# Table of density of states near the Fermi level and density for crystals that contain titanium

BLYP calculations in VASP gave the density of states near the Fermi level and density listed here for 7 crystals that contain titanium. The mean atomic mass is not a calculated result but follows from the formula. As usual for BLYP, volumes come out a little larger than measured and densities a little lower.

| crystal | structure | DOS within 0.2 eV of the Fermi level (states/eV per atom) | mean atomic mass (u) | density (g/cm³) |
|---|---|---|---|---|
| TiTaSi | P-62m | 0.90 | 86 | 8.661 |
| Hf3TiN4 | Pmmm | 0.38 | 80 | 11.403 |
| Ti2AlC | P6_3/mmc | 0.37 | 34 | 3.867 |
| TiMoCN | R3m | 0.43 | 42 | 6.734 |
| TiNbAl2 | P4/mmm | 0.69 | 49 | 4.717 |
| HfTi2N | Cmmm | 0.47 | 72 | 7.779 |
| ZrTiSi | P-62m | 0.81 | 56 | 5.051 |

The highest density belongs to Hf3TiN4 at 11.403 g/cm³, the lowest density to Ti2AlC at 3.867 g/cm³. A higher density tends to go with a higher mean atomic mass. Compare Hf3TiN4 and TiTaSi: the density of Hf3TiN4 is higher (11.403 g/cm³ against 8.661 g/cm³), but its mean atomic mass is lower (80 u against 86 u). TiTaSi is less dense than Hf3TiN4 despite its heavier atoms, because they take up more room (16.4 Å³ per atom against 11.6 Å³). The density averages 8.639 g/cm³ among the 3 crystals that contain nitrogen and 5.574 g/cm³ among the rest.